Computed distance to the site's neighbours, substitution energy and change in volume per atom of point defects in crystals that contain niobium

UPET calculations with PET-MAD-S 1.6+D3(BJ) give the distance to the site's neighbours, substitution energy and change in volume per atom of the 7 point defects in crystals that contain niobium listed here.

```
crystal,crystal structure,defect,mean distance to neighbours (Å),substitution energy (eV),change in volume (%)
YNbO4,P2/c,"Sc-doped, cell of 24 atoms",2.2739,1.0,-2.55
LiNbO2,P6_3/mmc,"V-doped, cell of 32 atoms",2.0763,0.4,-1.79
Li2NbBiO6,R-3,"Ti-doped, cell of 40 atoms",1.9555,1.3,-0.35
TaNb3Sb4,Cm,"Ti-doped, cell of 32 atoms",2.7765,-0.7,0.00
NbS3,P-1,"Zr-doped, cell of 32 atoms",2.6109,-1.7,0.56
NbP,I4_1md,"Hf-doped, cell of 36 atoms",2.5676,-0.5,0.59
TaNbP4,Cm,"Hf-doped, cell of 36 atoms",2.7925,-0.3,0.82
```

- Extremes of distance to the site's neighbours: Hf-doped TaNbP4 at 2.7925 Å and Ti-doped Li2NbBiO6 at 1.9555 Å.
- Change in volume per atom and distance to the site's neighbours tend to increase together across the table.
- The trend does not hold for Ti-doped Li2NbBiO6 and Sc-doped YNbO4: with a larger change in volume per atom (-0.35 % against -2.55 %), Ti-doped Li2NbBiO6 has a smaller distance to the site's neighbours (1.9555 Å against 2.2739 Å).
- The 3 crystals that contain oxygen have a mean distance to the site's neighbours of 2.1019 Å, against 2.6869 Å for the rest.

Only neutral defects are considered, with atoms exchanged with the pure elements.